### Crystals that contain tellurium and their calculated minimum direct gaps

For 7 crystals that contain tellurium, the minimum direct gaps were calculated with revPBE, using GPAW. The results are given in the table below. The structures entering these calculations were taken from an earlier relaxation with PBEsol. The column of mean atomic mass requires no calculation, as it is determined by the formula.

```
crystal        structure  minimum direct gap (eV)  mean atomic mass (u)
CaTe            P6_3/mmc                      2.6                  83.8
MgTe            wurtzite                      2.5                  76.0
LiY3TeSeS3           P-6                      1.9                  64.0
Mg2HgTe3           I-4m2                      1.2                 105.3
AlInCu2Te4           I-4                      0.7                  97.4
Ge3Sn3Te3SeS2         Cm                      0.2                  91.7
YAuTe2              P3m1                      0.2                 135.3
```

As a general tendency, the minimum direct gap is smaller where the mean atomic mass is higher. The tendency does not hold for every pair. For CaTe, the mean atomic mass is higher than for LiY3TeSeS3 (83.8 u and 64.0 u), but the minimum direct gap is larger (2.6 eV and 1.9 eV). It should be borne in mind that such calculations do not establish whether every one of these crystals can be made. Some are known only on paper.